### The Poisson's ratio, shear modulus, minimum optical phonon frequency and bulk modulus of crystals that contain oxygen

Collected here are the Poisson's ratio, shear modulus, minimum optical phonon frequency and bulk modulus of 15 crystals that contain oxygen, as obtained from BEEF-vdW calculations in VASP.

```
crystal                    Poisson's ratio  shear modulus (GPa)  min. optical phonon at Γ (cm⁻¹)  bulk modulus (GPa)
YGaO3 (cubic perovskite)             0.267                100.5                           -170.7                 182
LuGaO3 (cubic perovskite)            0.274                 98.1                           -167.0                 184
Sr2Sb2S3O2 (C2/m)                    0.303                 19.5                            -80.4                  43
Sr2PbO4 (I4/mmm)                     0.267                 48.6                            -55.8                  88
Ba3InO (Pm-3m)                       0.287                 15.6                             45.2                  31
BaBiAsO6 (P312)                      0.304                 36.2                             86.4                  80
CaBiAsO6 (P312)                      0.283                 45.9                            102.6                  91
ScAuO2 (R-3m)                        0.350                 42.7                            105.8                 129
Y3InO (Pm-3m)                        0.260                 46.2                            110.7                  81
Y2Sc2O (P4/mmm)                      0.241                 42.9                            121.6                  68
RuSiO4 (Cmmm)                        0.282                127.3                            123.6                 249
Y3ScO (Pm-3m)                        0.340                 23.9                            137.3                  67
Sr2SiO4 (I4/mmm)                     0.238                 76.5                            141.9                 121
Y3AlO (Pm-3m)                        0.252                 50.5                            146.4                  85
RuGeO4 (Cmmm)                        0.287                102.7                            148.8                 207
```

Of all the entries, RuGeO4 reaches the highest minimum optical phonon frequency and YGaO3 the lowest minimum optical phonon frequency, at 148.8 cm⁻¹ and -170.7 cm⁻¹ respectively. No clear relation between minimum optical phonon frequency and shear modulus appears in this table. For Y3AlO, the minimum optical phonon frequency is 146.4 cm⁻¹ and the shear modulus is 50.5 GPa. For RuGeO4, the minimum optical phonon frequency is nearly the same at 148.8 cm⁻¹, while the shear modulus is clearly different at 102.7 GPa. The phonon frequencies are tabulated with imaginary values given as negative numbers, so a negative entry signals that the structure is not stable in this form.